# Crystals of space group P2/c: calculated band gap and volume per atom

For 10 crystals of space group P2/c, the band gap and volume per atom were calculated with HSE06, using VASP 6.6.1, and are summarised in the table.

| crystal | band gap (eV) | volume per atom (Å³) |
|---|---|---|
| NbGaO4 | 4.8 | 10.57 |
| Hf2SiGeO8 | 6.9 | 11.07 |
| TaInO4 | 5.3 | 12.09 |
| TaGaO4 | 5.1 | 10.62 |
| GaInAg2O4 | 1.8 | 13.40 |
| VGaO4 | 2.9 | 9.61 |
| TaVBi2O8 | 3.9 | 14.99 |
| VInO4 | 3.1 | 10.94 |
| NbInO4 | 4.9 | 12.03 |
| Ca2Mg4Se3S3 | 3.4 | 20.72 |

For the crystals listed, the volume per atom shows no clear dependence on the band gap.